Point defects in crystals that contain gallium: change in volume per atom and distance to the site's neighbours

Calculations with SevenNet-l3i5+D3(BJ) in SevenNet gave the change in volume per atom and distance to the site's neighbours of 8 point defects in crystals that contain gallium, which are collected in the table.

```
crystal,crystal structure,defect,change in volume (%),mean distance to neighbours (Å)
GaSe,P6_3/mmc,"I-doped, +2.4% biaxial strain in the (0001) plane, cell of 32 atoms",1.453,2.792
GaTe,P-6m2,"Br-doped, cell of 32 atoms",0.342,2.769
Ga3InTeSe3,P3m1,"Br-doped, −0.75% biaxial strain in the (0001) plane, cell of 32 atoms",-0.239,2.674
Ga3InAs2P2,R3m,"Se-doped, cell of 32 atoms",1.600,2.635
GaIn3Se4,P3m1,"S-doped, cell of 32 atoms",-0.782,2.527
GaInSe2,P-6m2,12.5% Ge,-0.117,2.525
GaInCu2O4,Pnnm,12.5% Cl,6.286,2.467
GaInO3,P6_3/mmc,16.7% Ge,0.305,1.881
```

No clear connection between the distance to the site's neighbours and the change in volume per atom is apparent in these data.